Each of the 8 crystals of space group P-4m2 in the table was calculated with MACE-MPA-0+D3(BJ) in MACE, and the columns give the resulting maximum zone-centre phonon frequency without LO shift, longitudinal speed of sound, Young's modulus and density.

| crystal | max. phonon at Γ, no LO shift (cm⁻¹) | longitudinal speed of sound (km/s) | Young's modulus (GPa) | density (g/cm³) |
|---|---|---|---|---|
| GaIn3Sb2As2 | 215 | 3.79 | 54.2 | 5.549 |
| InAgSe2 | 198 | 3.21 | 23.9 | 5.679 |
| In2SbP | 288 | 3.85 | 49.7 | 5.274 |
| InAlSb2 | 294 | 3.95 | 54.0 | 5.057 |
| Al3BP2N2 | 640 | 8.80 | 182.5 | 2.965 |
| AlTlSb2 | 286 | 3.49 | 45.2 | 6.054 |
| GaAlSb2 | 300 | 4.35 | 68.2 | 4.904 |
| YAlN2 | 585 | 6.25 | 72.6 | 4.302 |

The Young's modulus ranges from 23.9 GPa for InAgSe2 to 182.5 GPa for Al3BP2N2. As a tendency, the Young's modulus grows with the longitudinal speed of sound across these crystals. The tendency does not hold for In2SbP and GaIn3Sb2As2. With 3.85 km/s against 3.79 km/s, In2SbP leads in longitudinal speed of sound, while its Young's modulus of 49.7 GPa is lower than the 54.2 GPa of GaIn3Sb2As2. For the 4 crystals that contain indium, the mean Young's modulus comes to 45.5 GPa. The remaining crystals average 92.1 GPa.